### Sheets that contain magnesium and their band gap and mean nearest-neighbour distance

Calculations with Quantum ESPRESSO 7.5 at the PBEsol level have now been completed for 9 sheets that contain magnesium, and the table gives their band gap and mean nearest-neighbour distance.

| crystal | band gap (eV) | mean nearest-neighbour distance (Å) |
|---|---|---|
| MgI2 | 3.614 | 2.910 |
| MgSc2Se4 | 1.449 | 2.534 |
| MgCl2 | 6.040 | 2.498 |
| Mg2PBr | 0.754 | 2.489 |
| MgSn5O6 | 2.721 | 2.133 |
| MgSnO2 | 2.479 | 2.045 |
| MgO | 3.038 | 1.987 |
| MgTi2GeO6 | 2.522 | 1.927 |
| MgTiO3 | 3.536 | 1.905 |

The largest mean nearest-neighbour distance in the table belongs to MgI2, at 2.910 Å, and the smallest to MgTiO3, at 1.905 Å. Across these crystals, band gap does not follow mean nearest-neighbour distance in any obvious way.